Each row is one of 12 crystals that contain tantalum, and the columns give the density of states near the Fermi level, shear modulus, Poisson's ratio and longitudinal speed of sound. The numbers are calculated, using PBEsol as implemented in the unnamed plane-wave code.

| crystal | structure | DOS within 0.2 eV of the Fermi level (states/eV per atom) | shear modulus (GPa) | Poisson's ratio | longitudinal speed of sound (km/s) |
|---|---|---|---|---|---|
| Ta2Nb3 | R-3m | 1.3 | 52.4 | 0.38 | 4.656 |
| TaNbMo | P3m1 | 0.9 | 64.7 | 0.36 | 4.987 |
| Ta2CuW | P4/mmm | 0.9 | 71.6 | 0.36 | 4.451 |
| TaPdSi | P-62m | 0.8 | 105.4 | 0.30 | 5.543 |
| HfTaSi | Ima2 | 0.5 | 123.6 | 0.23 | 5.239 |
| TiTaNb2N4 | P4mm | 0.4 | 144.9 | 0.31 | 7.396 |
| TaAl3Ru2 | P4mm | 0.4 | 109.6 | 0.26 | 6.147 |
| HfTa2C3 | I4/mmm | 0.3 | 223.7 | 0.21 | 6.580 |
| TiTaN | P3m1 | 0.3 | 131.0 | 0.27 | 6.286 |
| Ti3TaC4 | Pm-3m | 0.2 | 210.4 | 0.21 | 8.670 |
| TaCo2Cu | P4/mmm | 0.2 | 118.6 | 0.29 | 5.659 |
| Ta3V2N5 | P-6m2 | 0.1 | 253.7 | 0.21 | 7.553 |

The density of states near the Fermi level is highest for Ta2Nb3 (1.3 states/eV per atom) and lowest for Ta3V2N5 (0.1 states/eV per atom). As a rough pattern, crystals with a higher density of states near the Fermi level tend to have a lower shear modulus, though not every pair follows it. One pair that breaks the pattern is TiTaNb2N4 and TaCo2Cu. The density of states near the Fermi level of TiTaNb2N4 is 0.4 states/eV per atom and that of TaCo2Cu is 0.2 states/eV per atom, yet the shear modulus of TiTaNb2N4, 144.9 GPa, is higher than the 118.6 GPa of TaCo2Cu. The 3 crystals that contain niobium have a mean density of states near the Fermi level of 0.9 states/eV per atom. For the rest, the mean is 0.4 states/eV per atom.